Table of maximum zone-centre phonon frequency without LO shift and shear modulus for crystals of two elements

This entry gives the calculated maximum zone-centre phonon frequency without LO shift and shear modulus for 17 crystals of two elements, obtained with MACE-MPA-0 in MACE. The formula of each crystal fixes its mean atomic mass, so this column is not a calculated result.

```
crystal   structure  mean atomic mass (u)  max. phonon at Γ, no LO shift (cm⁻¹)  shear modulus (GPa)
GaPt7         Fm-3m                   179                                 192.9                60.74
SmGd      NiAs type                   154                                  76.0                23.94
PtSb2          Pa-3                   146                                 176.8                47.12
Pd5Re3         Pmm2                   136                                 198.0                82.64
Sr3Sb4         Fdd2                   107                                 142.0                13.77
NiRh2         P-3m1                    88                                 248.3               120.56
LaGa3    Cu3Au type                    87                                 159.6                39.23
CoAg        WC type                    83                                 188.6                47.20
ScSb      rock salt                    83                                 195.8                40.40
FeCu3    Cu3Au type                    62                                 226.3                49.14
Fe2Co5         C2/m                    58                                 227.5                53.48
SrSi2     CdI2 type                    48                                 361.2                35.89
Ni7Si4        P-6m2                    48                                 398.9                60.62
AlFe      CsCl type                    41                                 294.4                90.32
Fe4B3          C2/c                    37                                 705.4               137.69
Si9Ge           R3m                    33                                 418.0                47.95
BeO        wurtzite                    13                                 852.6               123.42
```

Of all entries, BeO has the highest maximum zone-centre phonon frequency without LO shift (852.6 cm⁻¹) and SmGd the lowest maximum zone-centre phonon frequency without LO shift (76.0 cm⁻¹). Crystals with a higher maximum zone-centre phonon frequency without LO shift tend to have a lower mean atomic mass, though not in every case. Compared with Sr3Sb4, GaPt7 has a higher maximum zone-centre phonon frequency without LO shift (192.9 cm⁻¹ against 142.0 cm⁻¹) and still a mean atomic mass that is higher (179 u against 107 u).